The following table contains calculated values of the volume per atom and density for 11 crystals that contain platinum. The calculations were carried out in LAMMPS 22 Jul 2025 with EAM. The mean atomic mass is determined by the formula alone and does not come from the calculations.

| crystal | volume per atom (Å³) | mean atomic mass (u) | density (g/cm³) |
|---|---|---|---|
| Co2Ni9Pt (P-3m1) | 11.068 | 70.10 | 10.5 |
| Ni3Pt (Cmmm) | 11.487 | 92.79 | 13.4 |
| Co3Cu4Pt (P3m1) | 11.785 | 78.26 | 11.0 |
| Co2Ni2Pt (R3m) | 11.785 | 86.07 | 12.1 |
| Ni2Pt (Immm) | 11.806 | 104.16 | 14.7 |
| Co3Cu3Pt2 (P-4m2) | 11.836 | 94.70 | 13.3 |
| Co2NiPt (P3m1) | 11.875 | 92.91 | 13.0 |
| NiCu3Pt (R3m) | 12.133 | 88.88 | 12.2 |
| Fe6AuPt (P4/mmm) | 12.429 | 90.89 | 12.1 |
| AgPt3 (I4/mmm) | 15.045 | 173.28 | 19.1 |
| Zr2FePt3 (R-3m) | 16.722 | 137.26 | 13.6 |

Crystals with a higher mean atomic mass mostly have a higher density as well. Co3Cu3Pt2 and Ni3Pt run against this tendency. Although Co3Cu3Pt2 has the higher mean atomic mass (94.70 u, compared with 92.79 u for Ni3Pt), its density of 13.3 g/cm³ is lower than the 13.4 g/cm³ of Ni3Pt.

The density is obtained as the mean atomic mass divided by the volume per atom. With the mass in u and the volume in Å³, the quotient is multiplied by 1.6605 to give g/cm³. For the 5 crystals that contain cobalt, the mean density is 12.0 g/cm³. For the remaining crystals it is 14.2 g/cm³. The lowest density is obtained for Co2Ni9Pt, with 10.5 g/cm³, and the highest for AgPt3, with 19.1 g/cm³.